The table below lists the minimum optical phonon frequency, refractive index and band gap of 8 crystals that contain sodium, all calculated with PBEsol in VASP 6.6.1.

| crystal | structure | min. optical phonon at Γ (cm⁻¹) | long-wavelength refractive index | band gap (eV) |
|---|---|---|---|---|
| CsNaNb2O6 | P4/mmm | −256 | 2.644 | 1.39 |
| NaBiS2 | R-3m | 94 | 2.940 | 1.39 |
| Na2HgS2 | I4/mmm | 14 | 2.018 | 1.54 |
| Na2CuPS4 | I-4 | 56 | 2.379 | 2.11 |
| KNaS | Pnma | 84 | 1.920 | 2.54 |
| NaCO2 | P2_1/c | 56 | 1.536 | 3.31 |
| KNa2TlF6 | Fm-3m | −132 | 1.427 | 3.42 |
| NaBH4 | F-43m | 155 | 1.637 | 6.25 |

- If the table is divided into the 4 crystals that contain sulfur and the others, the mean band gap of the two groups is 1.90 eV and 3.59 eV respectively.
- The band gap and the refractive index tend to move in opposite directions: most crystals with a larger band gap have a lower refractive index.
- A case that does not fit is that of Na2CuPS4 and Na2HgS2. The band gap is 2.11 eV for Na2CuPS4 and 1.54 eV for Na2HgS2, and the refractive index is 2.379 and 2.018, so the crystal with the larger band gap here has the higher refractive index.

In the table of phonon frequencies, a negative value stands for an imaginary frequency. An imaginary frequency means that the structure is not stable in this form.